**Calculated minimum optical phonon frequency, density of states near the Fermi level, maximum zone-centre phonon frequency without LO shift and volume per atom for crystals of three elements**

For 13 crystals of three elements I calculated the minimum optical phonon frequency, density of states near the Fermi level, maximum zone-centre phonon frequency without LO shift and volume per atom with PBEsol, using the unnamed plane-wave code, and collected the results below.

| crystal | structure | min. optical phonon at Γ (cm⁻¹) | DOS within 0.2 eV of the Fermi level (states/eV per atom) | max. phonon at Γ, no LO shift (cm⁻¹) | volume per atom (Å³) |
|---|---|---|---|---|---|
| Ta2VN3 | Amm2 | 147.9 | 0.113 | 635.6 | 9.938 |
| NbMoN2 | P6_3/mmc | 142.0 | 0.284 | 624.5 | 10.222 |
| Hf2Al3Pd | R-3m | 107.3 | 0.888 | 475.2 | 16.676 |
| TaNbSi2 | P-6m2 | 84.2 | 0.833 | 459.6 | 20.384 |
| SrAg2Si2 | I4/mmm | 91.2 | 0.289 | 405.7 | 19.535 |
| TaVGe | P4/nmm | 85.3 | 0.580 | 335.6 | 14.909 |
| Fe2SeS | P-6m2 | 117.8 | 0.991 | 327.6 | 12.702 |
| Ga4CuIr | I422 | 90.6 | 0.430 | 285.7 | 15.222 |
| In2Ni3Ag | P-6m2 | 54.4 | 0.580 | 265.4 | 16.312 |
| PtWMo2 | P4/mmm | 126.9 | 0.802 | 233.7 | 15.198 |
| NiPbC | half-Heusler | -166.7 | 0.544 | 212.0 | 15.210 |
| CoAuSn8 | C222 | 46.2 | 0.384 | 196.9 | 23.166 |
| BaMn2In2 | I4/mmm | 11.4 | 1.076 | 166.0 | 24.893 |

Of all the crystals here, Ta2VN3 has the smallest volume per atom, 9.938 Å³, and BaMn2In2 the largest, 24.893 Å³. Crystals with a larger volume per atom mostly have a lower minimum optical phonon frequency, though not in every case. TaNbSi2 and NiPbC go against this. TaNbSi2 has the larger volume per atom of the two (20.384 Å³ against 15.210 Å³), yet its minimum optical phonon frequency is higher: 84.2 cm⁻¹ against -166.7 cm⁻¹. A similar volume per atom doesn't mean a similar minimum optical phonon frequency. PtWMo2 has 15.198 Å³ and NiPbC has 15.210 Å³, but their minimum optical phonon frequency comes out at 126.9 cm⁻¹ and -166.7 cm⁻¹. A negative number in the phonon table marks an imaginary frequency. That means the structure is not stable in this form.